**Computed values of density of states near the Fermi level, mean nearest-neighbour distance and work function for films that contain silicon**

The following table holds calculated density of states near the Fermi level, mean nearest-neighbour distance and work function for 19 films that contain silicon. The calculations used PBEsol and were run in the unnamed code.

| crystal | crystal structure | film | DOS within 0.2 eV of the Fermi level (states/eV per atom) | mean nearest-neighbour distance (Å) | work function (eV) |
|---|---|---|---|---|---|
| Ru2Si(100) | Pnma | 5.2 Å | 1.06 | 2.43 | 4.5 |
| W2MoSi4Ge2(100) | Fmm2 | 4.6 Å | 0.62 | 2.54 | 4.7 |
| TaSi2(001) | I4/mmm | 12.2 Å | 0.33 | 2.58 | 4.2 |
| Si3C(11-20) | R3m | 10.2 Å | 0.31 | 2.00 | 4.7 |
| NiPdSi4(11-20) | R-3m | 7.9 Å | 0.29 | 2.36 | 4.7 |
| ZrCo6Si6(10-11) | P6/mmm | 11.0 Å | 0.65 | 2.33 | 5.0 |
| Ni4PdSi2Ge(100) | – | 9 Å, Pd at the surface | 0.50 | 2.30 | 4.9 |
| ScCuSi(10-10) | P-62m | 21.9 Å | 0.27 | 2.53 | 3.2 |
| CoRuSiGe(100) | P2_1 | 13.9 Å | 0.55 | 2.33 | 4.4 |
| Zr3Hf4NbSi8(001) | – | 12 Å, Nb at the surface | 0.51 | 2.54 | 3.6 |
| ZrSi(100) | Pnma | 3.5 Å | 0.92 | 2.55 | 3.1 |
| NbMoSi4(0001) | – | 9 Å, Mo at the surface | 0.64 | 2.51 | 4.5 |
| SiSn2Pb(11-20) | R3m | 6.7 Å | 0.53 | 2.72 | 4.6 |
| Ti2CoIrSi4(100) | – | 8 Å, Co at the surface | 0.65 | 2.37 | 4.7 |
| ZrTiSi4(010) | Amm2 | 7.2 Å | 0.64 | 2.49 | 4.4 |
| NbSi2(11-20) | P6_422 | 4.0 Å | 0.61 | 2.53 | 4.4 |
| Ti2SiGe(010) | P2_1/m | 9.1 Å | 0.54 | 2.48 | 4.0 |
| Ti3Ta2Si10(001) | – | 11 Å, Ta at the surface | 0.72 | 2.54 | 4.2 |
| Si2C(001) | Fd-3m | 10.1 Å | 0.36 | 2.00 | 4.0 |

The table shows no clear relation between mean nearest-neighbour distance and density of states near the Fermi level. Of the crystals in the table, Ru2Si(100) has the highest density of states near the Fermi level, 1.06 states/eV per atom, and ScCuSi(10-10) the lowest density of states near the Fermi level, 0.27 states/eV per atom.